Computed with LDA (GPAW): minimum direct gap and bulk modulus for 8 crystals that contain aluminium.

```
crystal,minimum direct gap (eV),bulk modulus (GPa)
AlGa2AsP2 (I-4m2),1.4,86
YAlIn2N4 (P2/m),1.0,186
AlTlSe2 (I4/mcm),0.2,39
AlGaSbP (Pmm2),0.4,71
AlGa2InS6 (R3),1.2,100
AlGaInAs3 (P3m1),0.2,70
GaAlAs2 (P3m1),0.7,76
Al2AsP (Pmn2_1),1.2,83
```

At 186 GPa, the bulk modulus of YAlIn2N4 is the highest here. The bulk modulus of AlTlSe2, 39 GPa, is the lowest. Crystals with a higher bulk modulus mostly have a larger minimum direct gap too.

An exception: YAlIn2N4 has a higher bulk modulus than AlGa2AsP2 (186 GPa, 86 GPa), and still its minimum direct gap is smaller (1.0 eV, 1.4 eV). Split the table: the 3 crystals that contain indium average 119 GPa in bulk modulus, the others 71 GPa.